Crystals of space group Fm-3m that contain fluorine: calculated bulk modulus, elastic constant C11, Poisson's ratio and lattice parameter a

We calculated the bulk modulus, elastic constant C11, Poisson's ratio and lattice parameter a of 10 crystals of space group Fm-3m that contain fluorine with PBEsol in Quantum ESPRESSO. The results are collected in the table below.

```
crystal,bulk modulus (GPa),C11 (GPa),Poisson's ratio,a (Å)
Cs2GeF6,17,25.8,0.327,8.94
Cs2SiF6,19,27.7,0.332,8.84
Rb2MnF6,18,29.5,0.298,8.47
NaAsF6,21,51.2,0.323,8.16
NaSbF6,21,52.7,0.320,8.43
Ag2SiF6,43,53.9,0.406,7.65
NaPF6,22,54.2,0.317,7.87
Cs2NaYF6,36,62.3,0.271,9.01
Cs2NaInF6,38,63.5,0.272,8.87
Cs2RbInF6,33,71.7,0.353,9.42
```

Ag2SiF6 has the highest bulk modulus, 43 GPa. Cs2GeF6 has the lowest, 17 GPa. In general, the elastic constant C11 is higher where the bulk modulus is higher, although there are exceptions. Ag2SiF6 and Cs2RbInF6 do not follow this tendency. Ag2SiF6 has the higher bulk modulus (43 GPa against 33 GPa), but its elastic constant C11 is lower (53.9 GPa against 71.7 GPa).

Whether each of these crystals can be made is not something this kind of calculation can tell. Some of them exist only on paper.